# Calculated electron affinity, ionisation energy and mean nearest-neighbour distance of films that contain cadmium

Listed here are 7 films that contain cadmium together with their electron affinity, ionisation energy and mean nearest-neighbour distance, as calculated in Quantum ESPRESSO at the PBEsol level.

```
crystal           crystal structure                    film  electron affinity (eV)  ionisation energy (eV)  mean nearest-neighbour distance (Å)
CdZnS2(11-20)                  P3m1                   5.9 Å                   3.853                   6.115                               2.3240
Cd5TeSeS3(11-20)                R3m                   8.5 Å                   4.272                   5.645                               2.5320
ZnCdTe2(11-20)                    –  9 Å, Te at the surface                   3.665                   5.259                               2.6466
Zn2Cd2TeSe3(010)                 Cm                   8.4 Å                   3.964                   5.552                               2.4843
MgCd2AsP(11-20)                P3m1                   8.4 Å                   4.391                   4.504                               2.6207
Zn2CdSe3(11-20)                P3m1                   4.1 Å                   3.606                   5.786                               2.4025
Cd3SeS2(010)                   Imm2                  18.8 Å                   4.705                   5.760                               2.5178
```

The mean nearest-neighbour distance ranges from 2.3240 Å for CdZnS2(11-20) to 2.6466 Å for ZnCdTe2(11-20). There is a broad tendency for the ionisation energy to fall as the mean nearest-neighbour distance rises, with some exceptions. Cd5TeSeS3(11-20) and Zn2Cd2TeSe3(010) run against this trend. The mean nearest-neighbour distance of Cd5TeSeS3(11-20) is larger (2.5320 Å versus 2.4843 Å), while its ionisation energy is higher (5.645 eV versus 5.552 eV).